Formation energy, density and volume per atom of crystals of space group Fmmm

Below are the formation energy, density and volume per atom of 14 crystals of space group Fmmm. The values come from r2SCAN calculations done in the unnamed code, not from measurement. Unlike the other columns, the mean atomic mass is simply worked out from the formula.

```
crystal     formation energy (eV/atom)  density (g/cm³)  volume per atom (Å³)  mean atomic mass (u)
MgAl3B8                         -0.115              3.1                 8.591                 15.98
Sc3GaN4                         -1.641              4.9                10.960                 32.58
Ni3CuO4                         -0.980              6.4                 9.924                 37.95
TiTa2Al9                        -0.399              5.8                15.646                 54.38
Fe2Co3Ni3                       -0.085              8.8                10.920                 58.07
Ti3TaMn4                        -0.092              8.5                13.288                 68.04
Ba2Hf2S3O3                      -2.801              6.6                19.576                 77.58
Rb2As3                          -0.557              3.7                35.788                 79.14
In2TeS                          -0.457              5.4                30.171                 97.32
TaMoSi                          -0.436             11.1                15.210                101.66
TaMo2                           -0.091             12.6                16.338                124.28
In3Ru2Pb                         0.001              9.7                21.595                125.63
Ti2W3                           -0.006             13.4                15.985                129.45
Rb2Bi3                          -0.394              6.0                44.405                159.58
```

Of all entries, Rb2Bi3 has the largest volume per atom (44.405 Å³), while MgAl3B8 has the smallest (8.591 Å³). In most cases, the crystal with the larger volume per atom also has the higher mean atomic mass. An example that does not fit is Rb2As3, whose volume per atom (35.788 Å³) is larger than that of Ti2W3 (15.985 Å³), although its mean atomic mass (79.14 u) is lower than that of Ti2W3 (129.45 u).